For 6 crystals of space group P3m1, the table lists minimum direct gap and maximum zone-centre phonon frequency without LO shift as calculated at the SCAN level in VASP.

```
crystal   minimum direct gap (eV)  max. phonon at Γ, no LO shift (cm⁻¹)
LuYO3                       4.814                                522.57
YAlO3                       3.778                                768.76
BaAlSiH                     1.407                               1293.85
MgCdTeS                     1.104                                359.97
Al3SbAs2                    1.091                                381.99
Ag2PbAsI                    0.883                                192.76
```

I find the largest value of maximum zone-centre phonon frequency without LO shift for BaAlSiH, 1293.85 cm⁻¹, and the smallest for Ag2PbAsI, 192.76 cm⁻¹. I see a general tendency for minimum direct gap and maximum zone-centre phonon frequency without LO shift to increase together. LuYO3 and BaAlSiH go against this: LuYO3 has the larger minimum direct gap of the two (4.814 eV against 1.407 eV), yet its maximum zone-centre phonon frequency without LO shift is lower (522.57 cm⁻¹ against 1293.85 cm⁻¹). Among the 3 entries that contain aluminium, the maximum zone-centre phonon frequency without LO shift averages 814.87 cm⁻¹. The remaining crystals average 358.43 cm⁻¹.